# Crystals of space group Fmm2 and their calculated Poisson's ratio, lattice parameter b and Debye temperature

For 6 crystals of space group Fmm2 the table gives Poisson's ratio, lattice parameter b and Debye temperature. The numbers were calculated with Stillinger-Weber, run in LAMMPS 22 Jul 2025.

| crystal | Poisson's ratio | b (Å) | elastic Debye temperature (K) |
|---|---|---|---|
| Zn2Cd2SeS3 | 0.28 | 8.077 | 316.54 |
| Zn2Cd2Se3S | 0.28 | 8.233 | 283.64 |
| Zn2Cd2TeSeS2 | 0.29 | 8.313 | 286.01 |
| Zn2Cd2TeSe3 | 0.29 | 8.463 | 256.98 |
| Zn3CdTe2Se2 | 0.31 | 8.439 | 252.07 |
| Zn2Cd2Te3Se | 0.31 | 8.767 | 217.16 |

The largest lattice parameter b belongs to Zn2Cd2Te3Se, at 8.767 Å, and the smallest lattice parameter b to Zn2Cd2SeS3, at 8.077 Å. Crystals with a larger lattice parameter b tend to have a lower Debye temperature, though not in every case. Compare Zn2Cd2TeSeS2 and Zn2Cd2Se3S. The lattice parameter b of Zn2Cd2TeSeS2 is larger (8.313 Å against 8.233 Å), but its Debye temperature is higher (286.01 K against 283.64 K). Averaged over the 3 crystals that contain sulfur, the lattice parameter b is 8.208 Å, against 8.556 Å for the rest.